Crystals that contain oxygen: calculated band gap, effective hole mass and density

Calculated with PBE in VASP, the band gap, effective hole mass and density of 9 crystals that contain oxygen are collected in the table below.

| crystal | band gap (eV) | hole mass (mₑ) | density (g/cm³) |
|---|---|---|---|
| MgZn4O5 (I-4m2) | 1.024 | 0.6 | 4.920 |
| LuScAl2O6 (Pmma) | 3.727 | 1.2 | 6.175 |
| Mg4Zn3O7 (R3m) | 2.169 | 1.2 | 4.882 |
| HfPbO3 (I4/m) | 2.459 | 1.2 | 8.177 |
| NaLaZrHfO6 (I-4) | 3.802 | 1.3 | 6.426 |
| BaSrZr2O6 (Cmmm) | 3.152 | 1.3 | 5.650 |
| CaPtB2O6 (R-3) | 2.196 | 2.3 | 5.337 |
| CdRh2O4 (spinel) | 0.765 | 2.6 | 7.222 |
| Li4SiO4 (Cmcm) | 5.314 | 2.8 | 2.397 |

Density and band gap do not appear to be related in any clear way here.